# Computed elastic constant C33, shear modulus, elastic constant C13 and lattice parameter c for a set of crystals of space group R3m

Each of the 8 crystals of space group R3m in the table has its elastic constant C33, shear modulus, elastic constant C13 and lattice parameter c from a calculation with PW91, run in SIESTA.

```
crystal  C33 (GPa)  shear modulus (GPa)  C13 (GPa)    c (Å)
In2SbP          88                   23         26  21.9876
Hg2SeS          81                   13         39  21.2986
Cd2SeS          84                   16         36  21.0500
Mg2SeS          84                   17         32  20.3913
AlInO3         304                   86        117  18.1693
MgGeN2         277                   65         49  16.3959
ZnGeN2         289                   67         72  15.9663
TiWCN          507                  167        192  15.1593
```

Of all entries, TiWCN shows the highest shear modulus and Hg2SeS the lowest shear modulus. Crystals with a higher shear modulus mostly have a higher elastic constant C33 as well. Among the 3 crystals that contain nitrogen, the mean shear modulus is 100 GPa. The other crystals give a mean of 31 GPa.